Crystals that contain oxygen and their calculated band gaps

For 6 crystals that contain oxygen, the band gaps given below were calculated at the revPBE level using Elk 10.4.9. All calculations start from geometries previously relaxed with LDA. Unlike the other columns, the mean atomic mass is determined by the formula alone.

| crystal | band gap (eV) | mean atomic mass (u) |
|---|---|---|
| HfPbO3 (cubic perovskite) | 2.549 | 87 |
| SnPbO3 (cubic perovskite) | 1.880 | 75 |
| HfO2 (P4_2/nmc) | 4.731 | 70 |
| PbZrO3 (cubic perovskite) | 2.535 | 69 |
| PbTiO3 (cubic perovskite) | 1.578 | 61 |
| CuO (P4_2/mmc) | 0.000 | 40 |

Band gap and mean atomic mass broadly go together in this set, with a larger band gap usually matched by a higher mean atomic mass. The tendency does not hold for HfO2 and HfPbO3. Although HfO2 has a larger band gap (4.731 eV, against 2.549 eV for HfPbO3), its mean atomic mass of 70 u is lower than the 87 u of HfPbO3. Of all entries, the band gap is largest for HfO2, at 4.731 eV, and smallest for CuO, at 0.000 eV.